Results on longitudinal speed of sound, mean nearest-neighbour distance, Poisson's ratio and shear modulus for crystals of space group Cmmm

Listed here are 15 crystals of space group Cmmm with their longitudinal speed of sound, mean nearest-neighbour distance, Poisson's ratio and shear modulus, each obtained from a MACE-MPA-0 calculation in MACE. Calculations of this kind do not show whether all of these crystals can be made, and some exist only on paper.

| crystal | longitudinal speed of sound (km/s) | mean nearest-neighbour distance (Å) | Poisson's ratio | shear modulus (GPa) |
|---|---|---|---|---|
| InPO4 | 7.64 | 1.7855 | 0.2744 | 102.43 |
| La3TiAl2O9 | 7.28 | 2.0599 | 0.2705 | 106.36 |
| Sc2TaNbO8 | 7.28 | 2.0156 | 0.2937 | 86.02 |
| HfSiSn2O8 | 6.97 | 1.9297 | 0.2700 | 106.63 |
| Hf2TiNbO8 | 6.58 | 2.0444 | 0.3151 | 83.10 |
| Ni5Si3 | 6.26 | 2.3567 | 0.3258 | 72.26 |
| Fe5Ni | 6.02 | 2.4752 | 0.3069 | 80.09 |
| Ni3Pd | 5.71 | 2.5752 | 0.3071 | 87.27 |
| Hf3TiB4 | 5.67 | 2.3624 | 0.2858 | 91.60 |
| YCo4Ni | 5.51 | 2.4764 | 0.3132 | 63.30 |
| Mn3Co2IrGe6 | 5.36 | 2.4708 | 0.2716 | 75.85 |
| Ni2PdPt | 4.86 | 2.6298 | 0.3243 | 80.38 |
| Fe7NiPt8 | 4.62 | 2.6858 | 0.3176 | 84.87 |
| Sn8Pb2Te8SeS | 3.14 | 3.1149 | 0.2815 | 19.51 |
| Ba3Ni | 2.20 | 3.1055 | 0.3317 | 4.76 |

With some exceptions, the crystals whose shear modulus is higher also show a higher longitudinal speed of sound. For Fe7NiPt8 and Ni5Si3, things go the other way: Fe7NiPt8 leads in shear modulus with 84.87 GPa against 72.26 GPa, but its longitudinal speed of sound is lower, at 4.62 km/s compared with 6.26 km/s. In the comparison of Hf3TiB4 with Hf2TiNbO8, we found a further exception. Here Hf3TiB4 has the higher shear modulus (91.60 GPa versus 83.10 GPa for Hf2TiNbO8), and still its longitudinal speed of sound is lower (5.67 km/s versus 6.58 km/s). For Sc2TaNbO8 and Fe7NiPt8, the shear modulus is about the same (86.02 GPa, 84.87 GPa), while the longitudinal speed of sound differs clearly (7.28 km/s, 4.62 km/s).